**Density, lattice parameter a and density of states near the Fermi level of crystals with the cubic perovskite structure that contain oxygen**

The following table gives the density, lattice parameter a and density of states near the Fermi level for 8 crystals with the cubic perovskite structure that contain oxygen. Every entry is the result of an SCAN calculation performed with VASP.

| crystal | density (g/cm³) | a (Å) | DOS within 0.2 eV of the Fermi level (states/eV per atom) |
|---|---|---|---|
| TiBiO3 | 8.31 | 3.934 | 0.463 |
| LaTiO3 | 6.40 | 3.934 | 0.405 |
| NbPbO3 | 8.55 | 4.073 | 0.394 |
| TaCdO3 | 8.97 | 3.984 | 0.378 |
| TaZnO3 | 7.93 | 3.951 | 0.348 |
| TaHgO3 | 11.17 | 3.997 | 0.300 |
| BaNbO3 | 6.55 | 4.132 | 0.261 |
| PbSbO3 | 8.74 | 4.153 | 0.153 |

By and large, density of states near the Fermi level and lattice parameter a run against each other in this table. A counterexample: NbPbO3 (density of states near the Fermi level 0.394 states/eV per atom, lattice parameter a 4.073 Å) and TaZnO3 (density of states near the Fermi level 0.348 states/eV per atom, lattice parameter a 3.951 Å). The density of states near the Fermi level of NbPbO3 is higher, yet its lattice parameter a is larger.